# Point defects in crystals that contain cadmium: distance to the site's neighbours and maximum gap near the Fermi level

For 8 point defects in crystals that contain cadmium we tabulate the distance to the site's neighbours and maximum gap near the Fermi level. These are computed results, obtained with PBEsol using the unnamed code.

| crystal | crystal structure | defect | mean distance to neighbours (Å) | max. gap near the Fermi level (eV) |
|---|---|---|---|---|
| Zn3CdSO3 | Pm | Ga-doped, +1.5% biaxial strain in the (001) plane, cell of 32 atoms | 2.0170 | 0.20 |
| Cd4TeSe2S | Pm | 25% As, +2.25% biaxial strain in the (010) plane | 2.5801 | 0.23 |
| CdS | rock salt | 12.5% Lu | 2.7004 | 0.29 |
| ZnCdHg2Te4 | I-4 | Bi-doped, cell of 32 atoms | 3.0242 | 0.30 |
| CdTe | wurtzite | 12.5% Ge | 2.6227 | 0.34 |
| Zn3CdSeS3 | Cm | 16.7% P | 2.4110 | 0.68 |
| Mg2Cd3Te3Se2 | Cm | Sb-doped, cell of 30 atoms | 2.7568 | 0.72 |
| In2CdO4 | spinel | 25% Ga | 2.0409 | 1.02 |

We find no clear pattern linking the distance to the site's neighbours to the maximum gap near the Fermi level in this set. Of the crystals listed, Bi-doped ZnCdHg2Te4 has the largest distance to the site's neighbours (3.0242 Å) and Ga-doped Zn3CdSO3 the smallest (2.0170 Å).